Calculations with MACE-MPA-0 in MACE 0.3.16 give the density and transverse speed of sound of the 8 crystals of space group Pm that contain tin listed in the table below.

```
crystal      density (g/cm³)  transverse speed of sound (km/s)
Cu2AgPd3Sn2           10.081                              1.69
Ni2Pd4GeSn2            9.870                              1.67
Cu5AgSn2               9.005                              1.74
AlCu3Ag3Sn             8.551                              1.60
HfSi2SnO8              6.516                              4.33
SiGeSn4N8              5.386                              2.68
ZrSi2SnO8              5.245                              4.62
TiSi2SnO8              4.969                              5.17
```

A higher density mostly goes together with a lower transverse speed of sound in this table, although some crystals depart from this. The tendency does not hold for Cu2AgPd3Sn2 and AlCu3Ag3Sn. Here the crystal with the higher density, Cu2AgPd3Sn2 (10.081 g/cm³ against 8.551 g/cm³), has the higher transverse speed of sound: 1.69 km/s against 1.60 km/s. The highest density in the table belongs to Cu2AgPd3Sn2 (10.081 g/cm³), the lowest to TiSi2SnO8 (4.969 g/cm³).